Listed here are the longitudinal speed of sound, bulk modulus, transverse speed of sound and Young's modulus of 7 crystals that contain boron, as obtained from PET-OMAD-S calculations run in UPET.

```
crystal	longitudinal speed of sound (km/s)	bulk modulus (GPa)	transverse speed of sound (km/s)	Young's modulus (GPa)
In2BP3 (I-4m2)	5.4	85.2	2.844	97.58
AlBAs2 (R3m)	5.9	85.5	3.396	124.43
Al2GaBP2N2 (Pm)	8.2	138.0	4.574	187.94
HfTiB2 (R-3m)	5.6	151.5	3.082	199.76
SrTiB4C4 (P4/m)	8.8	166.1	5.052	249.17
Lu2HfB6 (R-3m)	6.5	210.7	4.096	416.82
Ta4BC (P4/mcc)	5.3	256.7	3.001	361.50
```

On the whole, a higher Young's modulus goes together with a higher bulk modulus in this table. Compare Lu2HfB6 with Ta4BC. The Young's modulus of Lu2HfB6 is higher (416.82 GPa against 361.50 GPa), while its bulk modulus is lower (210.7 GPa against 256.7 GPa), contrary to the tendency. The highest Young's modulus in the table belongs to Lu2HfB6, at 416.82 GPa. The lowest belongs to In2BP3, at 97.58 GPa.